### Computed data for crystals that contain bismuth: effective hole mass, density and mean nearest-neighbour distance

We calculated the effective hole mass, density and mean nearest-neighbour distance of 9 crystals that contain bismuth with LDA in GPAW 26.7.0. The table collects the results.

| crystal | structure | hole mass (mₑ) | density (g/cm³) | mean nearest-neighbour distance (Å) |
|---|---|---|---|---|
| BiIO | P4/nmm | 0.58 | 8.37 | 2.6497 |
| BiClO | P4/nmm | 0.99 | 8.15 | 2.5328 |
| BiAsTeSe2 | R3m | 0.11 | 7.37 | 2.7823 |
| ScAlBi2O6 | R3 | 1.67 | 8.20 | 1.9995 |
| GaBiSO6 | P312 | 0.61 | 6.79 | 1.7813 |
| BaLiBi | P-6m2 | 0.07 | 6.24 | 3.0588 |
| GaBiTeO6 | P312 | 0.61 | 7.41 | 1.9714 |
| BaLiBi | P6_3/mmc | 0.10 | 6.27 | 3.0973 |
| Cs2NaBiF6 | Fm-3m | 5.17 | 5.71 | 2.4154 |

In general, the effective hole mass is smaller for crystals whose mean nearest-neighbour distance is larger. Compared with GaBiSO6, Cs2NaBiF6 has the larger mean nearest-neighbour distance (2.4154 Å against 1.7813 Å), yet its effective hole mass is larger, at 5.17 mₑ against 0.61 mₑ. In the table, the largest mean nearest-neighbour distance belongs to BaLiBi (P6_3/mmc) (3.0973 Å) and the smallest mean nearest-neighbour distance to GaBiSO6 (1.7813 Å).